I used VASP 6.6.1 with PBEsol to calculate the density and mean nearest-neighbour distance for 12 crystals that contain selenium. The table gives the values I obtained. The mean atomic mass follows from the formula of each crystal and was not obtained from the calculations.

| crystal | density (g/cm³) | mean nearest-neighbour distance (Å) | mean atomic mass (u) |
|---|---|---|---|
| Fe4SeS5 (C2) | 5.674 | 2.212 | 46.3 |
| NaLiTeSe (P3m1) | 3.916 | 2.813 | 59.1 |
| LiAsSe2 (Cc) | 4.814 | 2.470 | 60.0 |
| ZnCr2Se4 (spinel) | 5.700 | 2.458 | 69.3 |
| TiPbSeO2 (Pmm2) | 6.951 | 2.151 | 73.2 |
| Ga2CuAgSe4 (I-42m) | 5.678 | 2.420 | 78.3 |
| AgAsSe2 (R3m) | 6.758 | 2.724 | 85.2 |
| GaAgTeSe (I2_12_12_1) | 5.913 | 2.536 | 96.0 |
| Pd7Se2 (P2_1/c) | 10.866 | 2.456 | 100.3 |
| HgGeSe2 (Pmn2_1) | 7.612 | 2.487 | 107.8 |
| Cd4SnTe4Se (R3m) | 7.182 | 2.960 | 115.8 |
| ZnCd2Hg3Te3Se3 (Cm) | 6.884 | 2.647 | 126.0 |

There is a rough trend in the table. The crystals with a higher mean atomic mass usually also have a higher density. An example that breaks the pattern is GaAgTeSe compared with TiPbSeO2. Its mean atomic mass (96.0 u) is higher than that of TiPbSeO2 (73.2 u), and still its density (5.913 g/cm³) is lower than the 6.951 g/cm³ of TiPbSeO2. I found that GaAgTeSe is the less dense crystal even though its atoms are heavier than those of TiPbSeO2. This is because each atom in GaAgTeSe takes up 26.972 Å³, while in TiPbSeO2 it takes up 17.488 Å³. As density is mean atomic mass over volume per atom, the extra room is the reason. I found the highest density for Pd7Se2, at 10.866 g/cm³, while the lowest belongs to NaLiTeSe, at 3.916 g/cm³.